Using Quantum ESPRESSO with PBE, I obtained the work function, density of states near the Fermi level and net spin moment per atom of 7 films that contain molybdenum, listed in the table below.

\begin{tabular}{lrrrrr}
\hline
crystal & crystal structure & film & work function (eV) & DOS within 0.2 eV of the Fermi level (states/eV per atom) & net moment per atom (μB) \\
\hline
FeMo(110) & – & 9 Å, Fe at the surface & 4.3 & 1.046 & 1.291 \\
Cs2MoCl6(111) & Fm-3m & 6.1 Å & 5.0 & 0.801 & 0.222 \\
Ta3Mo2N5(11-20) & – & 7 Å, Mo at the surface & 4.5 & 0.663 & 0.004 \\
FeMo2(001) & Fmmm & 12.9 Å & 4.9 & 0.885 & 0.752 \\
TiFe2Mo(110) & P4/mmm & 4.2 Å & 4.4 & 1.031 & 0.144 \\
FeMo2As3(001) & – & 10 Å, Fe at the surface & 4.0 & 0.798 & 0.415 \\
CoMoSi(110) & half-Heusler & 5.9 Å & 4.7 & 0.617 & 0.000 \\
\hline
\end{tabular}

In this set, the net spin moment per atom is largest for FeMo(110) and smallest for CoMoSi(110). As a rule, though with some exceptions, I find a higher density of states near the Fermi level for crystals whose net spin moment per atom is larger. For FeMo2As3(001) and TiFe2Mo(110), the trend is reversed: FeMo2As3(001) has the larger net spin moment per atom of the two (0.415 μB and 0.144 μB), but the density of states near the Fermi level of FeMo2As3(001) (0.798 states/eV per atom) is lower than that of TiFe2Mo(110) (1.031 states/eV per atom). Of the crystals in the table, 4 contain iron. Their mean net spin moment per atom is 0.650 μB, while that of the others is 0.075 μB.